Results for crystals that contain lead (mean nearest-neighbour distance, maximum zone-centre phonon frequency without LO shift and transverse speed of sound)

I calculated the mean nearest-neighbour distance, maximum zone-centre phonon frequency without LO shift and transverse speed of sound of 11 crystals that contain lead with SevenNet-0, using SevenNet, and the values are collected in the table below.

| crystal | structure | mean nearest-neighbour distance (Å) | max. phonon at Γ, no LO shift (cm⁻¹) | transverse speed of sound (km/s) |
|---|---|---|---|---|
| CdPb5Se6 | C2/m | 2.98 | 144.6 | 1.58 |
| Ge9Pb | R3m | 2.52 | 207.0 | 1.30 |
| SnPb2SeS2 | Cm | 2.91 | 218.7 | 1.33 |
| Zr4AlPb | P-6m2 | 2.91 | 219.8 | 1.48 |
| Cu5Pb2O6 | P-31m | 1.98 | 513.5 | 1.18 |
| SrPbO3 | Imma | 2.26 | 567.0 | 2.39 |
| BaGe2PbO6 | P4/mmm | 2.12 | 591.3 | 3.31 |
| Sr2ZrPbO6 | P4mm | 2.21 | 702.2 | 2.42 |
| Ba4Sn3PbO12 | Im-3m | 2.27 | 707.7 | 3.24 |
| BaHf2PbO6 | P4/mmm | 2.26 | 730.2 | 3.10 |
| CaZr2PbO6 | Amm2 | 2.13 | 742.0 | 2.75 |

Where the maximum zone-centre phonon frequency without LO shift is higher, the transverse speed of sound is mostly higher as well. I'd point out Cu5Pb2O6 and CdPb5Se6 as a counterexample. Cu5Pb2O6 has a maximum zone-centre phonon frequency without LO shift of 513.5 cm⁻¹ and CdPb5Se6 one of 144.6 cm⁻¹, while their transverse speeds of sound are 1.18 km/s and 1.58 km/s, so the transverse speed of sound of Cu5Pb2O6 is lower. A further case is CaZr2PbO6 compared with BaGe2PbO6. With 742.0 cm⁻¹ against 591.3 cm⁻¹, CaZr2PbO6 has a higher maximum zone-centre phonon frequency without LO shift, though its transverse speed of sound is lower, at 2.75 km/s for CaZr2PbO6 and 3.31 km/s for BaGe2PbO6.